The following 17 crystals that contain tin are shown with band gaps. The calculations used TASK and were run in VASP 6.6.1. All calculations start from structures relaxed with HSE06. Unlike the other values, the mean atomic mass follows directly from the formula.

| crystal | structure | band gap (eV) | mean atomic mass (u) |
|---|---|---|---|
| MgSnPbSe3 | P3m1 | 0.947 | 97.85 |
| ZnAg2SnS4 | I-4 | 1.657 | 66.01 |
| BaSnO3 | cubic perovskite | 2.409 | 60.81 |
| Sn3N4 | P6_3/m | 1.270 | 58.88 |
| SiSn5N8 | Pm | 1.711 | 52.41 |
| Ti2SnPbO6 | I4mm | 1.992 | 51.76 |
| Sr2SnO4 | Cmce | 4.720 | 51.14 |
| SnO2 | Pa-3 | 2.443 | 50.24 |
| SnO2 | rutile | 2.708 | 50.24 |
| SnO2 | Fd-3m | 3.622 | 50.24 |
| SnO2 | fluorite | 1.694 | 50.24 |
| ZrSn3O8 | Immm | 3.498 | 47.95 |
| ZrSnO4 | I4_1md | 4.044 | 45.66 |
| Zr3SnO8 | Immm | 4.111 | 43.36 |
| Si3Sn3N8 | Pm | 2.821 | 39.46 |
| Si3Sn3N8 | C2 | 2.492 | 39.46 |
| SnSiO4 | F-43m | 5.188 | 35.13 |

SnSiO4 has the largest band gap in the table, 5.188 eV. MgSnPbSe3 has the smallest band gap, 0.947 eV. The band gap and the mean atomic mass tend to run opposite. A larger band gap usually comes with a lower mean atomic mass.

Compare Sr2SnO4 and Si3Sn3N8 (C2). The band gap is larger for Sr2SnO4 (4.720 eV) than for Si3Sn3N8 (C2) (2.492 eV). The mean atomic mass is higher for Sr2SnO4 (51.14 u) than for Si3Sn3N8 (C2) (39.46 u). The mean band gap is 3.312 eV for the 11 crystals that contain oxygen and 1.816 eV for the rest.